We tabulate the mean nearest-neighbour distance, electron affinity, band gap and in-plane Young's modulus for 6 single layers. Every entry was calculated. The method is PBE+D4, and the program is CP2K.

\begin{tabular}{lrrrr}
\hline
crystal & mean nearest-neighbour distance (Å) & electron affinity (eV) & band gap (eV) & in-plane Young's modulus (N/m) \\
\hline
InS & 2.5415 & 4.72 & 1.83 & 54.8 \\
GaInSeS & 2.5158 & 4.63 & 1.26 & 61.4 \\
BP & 1.8464 & 4.42 & 0.89 & 139.6 \\
Al2SeS & 2.3840 & 3.94 & 2.04 & 79.2 \\
AlBP2 & 1.9641 & 3.68 & 1.75 & 85.0 \\
InTe & 2.8241 & 3.48 & 1.60 & 44.2 \\
\hline
\end{tabular}

The order by mean nearest-neighbour distance is the order by in-plane Young's modulus turned around. Every crystal fits this. Of all crystals here, BP has the highest in-plane Young's modulus. Its value is 139.6 N/m. The lowest in-plane Young's modulus is that of InTe, at 44.2 N/m.